Calculated transverse speed of sound and longitudinal speed of sound of crystals that contain vanadium

Using the chgnet package with CHGNet 0.3.0, the transverse speed of sound and longitudinal speed of sound were calculated for 12 crystals that contain vanadium, and the results are collected below.

| crystal | transverse speed of sound (km/s) | longitudinal speed of sound (km/s) |
|---|---|---|
| NbVIn2O8 (P2) | 2.23 | 5.306 |
| Cs2KScV2O8 (P3m1) | 2.24 | 4.327 |
| TaVO4 (I-4m2) | 2.42 | 5.436 |
| VIn2PO8 (Amm2) | 2.44 | 4.721 |
| Ta2NbVO8 (Cmm2) | 2.51 | 5.599 |
| VSn3O8 (Immm) | 2.81 | 5.939 |
| NaLiMg2V2O8 (Amm2) | 2.84 | 5.857 |
| Li2NbVO6 (R3) | 3.31 | 5.846 |
| HfV3O8 (C2/m) | 3.35 | 7.192 |
| Ti2NbVO8 (C2/m) | 3.68 | 7.662 |
| Sr2ScVO6 (I4/m) | 3.76 | 6.953 |
| Li2NbVO6 (R-3) | 4.30 | 7.661 |

The highest transverse speed of sound in the table belongs to Li2NbVO6 (R-3) (4.30 km/s). The lowest belongs to NbVIn2O8 (2.23 km/s). In general, the longitudinal speed of sound is higher where the transverse speed of sound is higher, although the trend is not strict. Li2NbVO6 (R3) and VSn3O8 run against this tendency. The transverse speed of sound of Li2NbVO6 (R3) is higher (3.31 km/s against 2.81 km/s), yet its longitudinal speed of sound is lower (5.846 km/s against 5.939 km/s).